### Crystals of space group R3m and their minimum direct gaps

For 12 crystals of space group R3m, the minimum direct gaps given below were obtained from AM05 calculations carried out in Elk 10.4.9. The crystal structures used here had previously been relaxed with PBEsol. The mean atomic mass is included for reference. It is derived from the formula rather than from the calculations.

| crystal | minimum direct gap (eV) | mean atomic mass (u) |
|---|---|---|
| Cd2TeSe | 0.236 | 107.8 |
| InAlSb2 | 0.427 | 96.3 |
| ZnCd3SeS3 | 1.117 | 72.2 |
| NaAgBrF | 1.296 | 57.4 |
| MgZnTe2 | 1.376 | 86.2 |
| MgCd3SeS3 | 1.464 | 67.1 |
| BeCd3SeS3 | 1.576 | 65.2 |
| AlInP2 | 1.625 | 50.9 |
| MgZnSe2 | 1.669 | 61.9 |
| NaAgIBr | 2.019 | 84.4 |
| ZnS | 2.252 | 48.7 |
| NaAgBrCl | 2.328 | 61.6 |

Minimum direct gap and mean atomic mass are negatively correlated in this set: crystals whose minimum direct gap is larger mostly have a lower mean atomic mass. NaAgIBr and NaAgBrF run counter to this tendency. With 2.019 eV, NaAgIBr has a larger minimum direct gap than NaAgBrF with 1.296 eV, but a higher mean atomic mass: 84.4 u compared with 57.4 u. The largest minimum direct gap in the table belongs to NaAgBrCl (2.328 eV), the smallest minimum direct gap to Cd2TeSe (0.236 eV). For the crystals that contain bromine, 3 in number, the minimum direct gap averages 1.881 eV. The others average 1.305 eV.